# Calculated volume per atom, density and formation energy for crystals that contain tantalum

This page collects the volume per atom, density and formation energy of 9 crystals that contain tantalum, as calculated with r2SCAN in the unnamed plane-wave code. The mean atomic mass depends only on the formula, so it is not an outcome of the calculations.

```
crystal	structure	mean atomic mass (u)	volume per atom (Å³)	density (g/cm³)	formation energy (eV/atom)
Ta5Nb	P2/m	166.28	18.04	15.3	0.002
TaW2Mo2C5	P-6m2	80.06	10.58	12.6	-0.241
TaNb	R-3m	136.93	18.52	12.3	0.105
TaNbPd2	Pmma	121.67	16.47	12.3	-0.336
TaV	P-3m1	115.95	16.18	11.9	0.376
TaNbCN	I-4m2	74.97	10.92	11.4	-0.899
Ta2Al3Rh	P6_3/mmc	90.96	15.21	9.9	-0.628
TaSO	Cmmm	76.34	15.33	8.3	-1.878
TaNbMo4P6	Cm	70.29	14.90	7.8	-0.807
```

Of all the entries, TaNb comes out with the largest volume per atom (18.52 Å³) and TaW2Mo2C5 with the smallest volume per atom (10.58 Å³). Broadly speaking, crystals whose volume per atom is larger mostly have a higher mean atomic mass too. One exception is TaNbMo4P6 against TaW2Mo2C5: TaNbMo4P6 has the larger volume per atom (14.90 Å³ against 10.58 Å³), yet its mean atomic mass is lower, at 70.29 u compared with 80.06 u.